Ran 14 crystals of three elements in UPET 0.3.1 with PET-OMat-S. The table lists the resulting elastic constant C44, bulk modulus and Poisson's ratio.

```
crystal   structure  C44 (GPa)  bulk modulus (GPa)  Poisson's ratio
Co2Cu2Ag       R-3m       37.2               142.4            0.342
KLi2Sb      Heusler        8.3                24.7            0.286
Zr2CrB2      P4/mbm      137.5               170.8            0.230
HfTiC2       P4/mmm      145.6               233.1            0.221
AgGaS2        I-42d       26.1                60.3            0.349
Mn2FeCo       F-43m      123.5               172.8            0.342
Li7VO6           R3       71.7                94.0            0.257
TiMoSe2       P-3m1      129.9               131.3            0.279
NbAl2Ir       I-4m2       58.7               170.9            0.358
NbRuB         P-62m      162.5               260.7            0.308
CoCu2Ag      P4/mmm       65.0               132.2            0.346
Al4CuRu        I422       41.9                75.6            0.323
Sc3BBi        Pm-3m       53.2                77.5            0.183
Sc2GaBi3      P-6m2       24.8                44.8            0.407
```

NbRuB has the highest bulk modulus in the table, 260.7 GPa. KLi2Sb has the lowest, 24.7 GPa. Sorting by bulk modulus roughly sorts by elastic constant C44 too. A higher bulk modulus mostly goes with a higher elastic constant C44. Compare NbAl2Ir and TiMoSe2. NbAl2Ir has the higher bulk modulus, 170.9 GPa against 131.3 GPa. But its elastic constant C44 is lower, 58.7 GPa against 129.9 GPa. A further exception is Co2Cu2Ag versus Li7VO6. Co2Cu2Ag has bulk modulus 142.4 GPa and elastic constant C44 37.2 GPa. Li7VO6 has bulk modulus 94.0 GPa and elastic constant C44 71.7 GPa. The higher bulk modulus goes with the lower elastic constant C44 here too. Close in bulk modulus, not in elastic constant C44. Mn2FeCo: 172.8 GPa and 123.5 GPa. NbAl2Ir: 170.9 GPa and 58.7 GPa.